The table below gives the maximum atomic spin moments of 16 crystals that contain tin, calculated with LDA in GPAW. Before these calculations, the structures had been relaxed with PBEsol, which is not the method used for the values here. The mean atomic mass follows from the formula of each crystal and was not calculated.

| crystal | max. spin moment of an atom (μB) | mean atomic mass (u) |
|---|---|---|
| Co3Pt4Sn4 (P3m1) | 0.3 | 130 |
| MnIn2SnTe4 (I-42m) | 3.9 | 114 |
| CoRuSn2 (P6/mmm) | 0.1 | 99 |
| GaFe4Os2Sn (Amm2) | 2.0 | 99 |
| Co4Ag5Sn3 (P3m1) | 1.6 | 94 |
| Fe6CuSn4 (R-3m) | 2.0 | 79 |
| FeCu2SnSe4 (I-42m) | 2.9 | 77 |
| Mn2Sn (P6_3/mmc) | 2.6 | 76 |
| FeCo2Sn (Heusler) | 2.7 | 73 |
| FeAg2SnS4 (Fmm2) | 2.9 | 65 |
| MnAg2SnS4 (I-42m) | 3.9 | 65 |
| CoCu2SnS4 (Fmm2) | 1.7 | 54 |
| FeCu2SnS4 (Fmm2) | 2.8 | 54 |
| InCuSn2O6 (Pmm2) | 0.2 | 51 |
| Na2FeSnS4 (I-42m) | 3.0 | 44 |
| AlCuSn2O6 (Pmm2) | 0.0 | 42 |

In this table there is no clear relation between mean atomic mass and maximum atomic spin moment. It helps to group the crystals. Those that contain manganese, 3 in all, have a mean maximum atomic spin moment of 3.5 μB, while the others come to 1.7 μB.